### Numerical results for crystals that contain beryllium: density and volume per atom

Listed below are 9 crystals that contain beryllium with their density and volume per atom, calculated in VASP at the PBE level. The mean atomic mass follows from the chemical formula and is not a result of the calculations.

| crystal | structure | density (g/cm³) | volume per atom (Å³) | mean atomic mass (u) |
|---|---|---|---|---|
| Be2P | I4_1/amd | 2.43 | 11.16 | 16.3 |
| BeTe | CsCl type | 6.07 | 18.68 | 68.3 |
| Ti2BeH6 | Fm-3m | 3.32 | 6.15 | 12.3 |
| BePd3O4 | P4/mmm | 7.09 | 11.48 | 49.0 |
| CaBe | WC type | 1.60 | 25.53 | 24.5 |
| Be3CuTe | Pm-3m | 4.85 | 14.94 | 43.6 |
| BeAl | P4/mmm | 2.36 | 12.64 | 18.0 |
| BeTe | Pmma | 5.81 | 19.52 | 68.3 |
| BeS | P4_32_12 | 2.02 | 16.91 | 20.5 |

The volume per atom is largest for CaBe, at 25.53 Å³, and smallest for Ti2BeH6, at 6.15 Å³. Across the table, the mean atomic mass mostly increases with the volume per atom. BeS and BePd3O4 depart from this tendency. The volume per atom of BeS is larger (16.91 Å³ against 11.48 Å³), but its mean atomic mass is lower (20.5 u against 49.0 u).